Point defects in crystals that contain carbon: gap between filled and empty levels and maximum atomic spin moment

The table lists the gap between filled and empty levels and maximum atomic spin moment of 7 point defects in crystals that contain carbon. All values were calculated with PBEsol in SIESTA. The crystal structures had been relaxed beforehand with PBE.

```
crystal,crystal structure,defect,gap between filled and empty levels (eV),max. spin moment of an atom (μB)
CaMgC4,Cm,"C vacancy (site 4 of 4), cell of 23 atoms",0.4,1.32
Y2CBrN3,Cmmm,"Ge-doped, cell of 28 atoms",0.3,0.32
C,diamond,"C interstitial, cell of 55 atoms",0.2,0.39
K2PdC2,P-3m1,"H interstitial, cell of 31 atoms",0.1,0.36
SiC,P6_3mc,"C interstitial, cell of 73 atoms",0.0,0.47
TiSiC2,R3m,"Ti vacancy, cell of 27 atoms",0.0,0.65
In2CS,R3m,"Ge-doped, cell of 28 atoms",0.0,0.20
```

The maximum atomic spin moment shows no clear trend with the gap between filled and empty levels.